The volumes per atom shown for these 16 crystals of the Cu3Au type come from PBE calculations run in the unnamed code. The mean atomic mass is not a calculated result but follows from the formula.

| crystal | volume per atom (Å³) | mean atomic mass (u) |
|---|---|---|
| W3Bi | 18.1 | 190.1 |
| W3N | 14.5 | 141.4 |
| Cs3In | 70.0 | 128.4 |
| SnTe3 | 29.2 | 125.4 |
| CoSn3 | 22.7 | 103.8 |
| Cd3S | 22.1 | 92.3 |
| Sn3C | 22.3 | 92.0 |
| Zr3Mn | 21.0 | 82.2 |
| Ti3W | 16.8 | 81.9 |
| CoGe3 | 16.2 | 69.2 |
| MgAs3 | 19.5 | 62.3 |
| BSe3 | 18.5 | 61.9 |
| CsCl3 | 31.4 | 59.8 |
| Ca3Se | 32.1 | 49.8 |
| Sc3C | 16.2 | 36.7 |
| CoSi3 | 12.5 | 35.8 |

At 70.0 Å³, the volume per atom of Cs3In is the largest in the table. That of CoSi3, at 12.5 Å³, is the smallest. Sorting the table by mean atomic mass leaves the volume per atom without a clear pattern.